Band gaps of crystals that contain aluminium

In the following table, 7 crystals that contain aluminium are compared by their band gaps. These values come from calculations with PBEsol in Elk 10.4.9. Before these calculations, the crystal structures were relaxed with HSE06, which is another method. The mean atomic mass in the table is not a result of the calculations. It follows directly from the formula of each crystal.

| crystal | structure | band gap (eV) | mean atomic mass (u) |
|---|---|---|---|
| GaAlN2 | P3m1 | 2.9 | 31.18 |
| AlCu2BS4 | I-4 | 1.8 | 36.64 |
| Al2AsP | P-4m2 | 1.1 | 39.96 |
| LaAlO3 | cubic perovskite | 3.4 | 42.78 |
| AlAgS2 | P3m1 | 1.7 | 49.74 |
| AlGaCu2Se4 | I-4 | 0.5 | 67.46 |
| AlGaAu2Se4 | I-4 | 0.0 | 100.82 |

Of the crystals in the table, LaAlO3 has the largest band gap, at 3.4 eV, and AlGaAu2Se4 has the smallest band gap, at 0.0 eV. On the whole, the mean atomic mass tends to be lower where the band gap is larger. LaAlO3 and AlCu2BS4 go against this tendency. LaAlO3 has the larger band gap of the two (3.4 eV against 1.8 eV), but its mean atomic mass (42.78 u) is higher than that of AlCu2BS4 (36.64 u).